Listed below are 6 single layers together with their energy of the first bright exciton and exciton binding energy. The values come from HSE06+BSE calculations performed in GPAW. The crystal structures used here had previously been relaxed with HSE06+D3.

| crystal | first bright exciton (eV) | binding energy of the lowest direct exciton (eV) |
|---|---|---|
| GeSbTe3 | 1.428 | 0.35 |
| HfSe2 | 1.652 | 0.51 |
| ZrS3 | 1.710 | 0.59 |
| PdPt3S8 | 1.657 | 0.63 |
| SiS2 | 2.394 | 0.88 |
| MgCl2 | 5.654 | 1.84 |

Of all entries, MgCl2 shows the highest energy of the first bright exciton (5.654 eV). At the other end stands GeSbTe3, with 1.428 eV. Crystals with a larger exciton binding energy tend to have a higher energy of the first bright exciton as well, although the trend is not without exceptions. A case that does not fit is the comparison of PdPt3S8 (exciton binding energy 0.63 eV, energy of the first bright exciton 1.657 eV) with ZrS3 (exciton binding energy 0.59 eV, energy of the first bright exciton 1.710 eV), where the larger exciton binding energy is accompanied by a lower energy of the first bright exciton.